The outward shift of the neighbours, defect formation energy and maximum shift of a host atom given here for 8 scandium vacancies were obtained by calculation, using LDA as implemented in VASP 6.6.1.

| crystal | crystal structure | defect | mean outward shift of neighbours (Å) | defect formation energy (eV) | max. shift of a host atom (Å) |
|---|---|---|---|---|---|
| ScAlN2 | R-3m | Sc vacancy, +2% biaxial strain in the (0001) plane, cell of 31 atoms | 0.104 | 9.677 | 0.11 |
| ScAlInN3 | P3m1 | Sc vacancy, cell of 23 atoms | 0.107 | 9.238 | 0.12 |
| ScN | rock salt | Sc vacancy, cell of 31 atoms | 0.123 | 5.343 | 0.12 |
| Sc7AlN8 | Cmmm | Sc vacancy (site 2 of 3), cell of 31 atoms | 0.126 | 9.853 | 0.19 |
| ScZr2C3 | I4/mmm | Sc vacancy, cell of 29 atoms | 0.129 | 8.555 | 0.14 |
| ScAlO3 | R-3 | Sc vacancy, cell of 39 atoms | 0.132 | 13.377 | 0.21 |
| YSc2AlN4 | R3m | Sc vacancy (site 2 of 2), cell of 31 atoms | 0.132 | 10.333 | 0.14 |
| YSc5N6 | P-3m1 | Sc vacancy (site 2 of 3), cell of 35 atoms | 0.162 | 10.205 | 0.16 |

There is a tendency, with some exceptions, for the maximum shift of a host atom to be larger in crystals where the outward shift of the neighbours is larger. Not every pair follows the trend. The Sc vacancy in YSc2AlN4, whose outward shift of the neighbours is larger than that of the Sc vacancy in Sc7AlN8 (0.132 Å versus 0.126 Å), has a maximum shift of a host atom of 0.14 Å, which is smaller than the 0.19 Å found for the Sc vacancy in Sc7AlN8. The largest outward shift of the neighbours in the table belongs to the Sc vacancy in YSc5N6, at 0.162 Å. The smallest belongs to the Sc vacancy in ScAlN2, at 0.104 Å. All defects are treated as neutral. Their energies refer to atoms exchanged with the pure elements.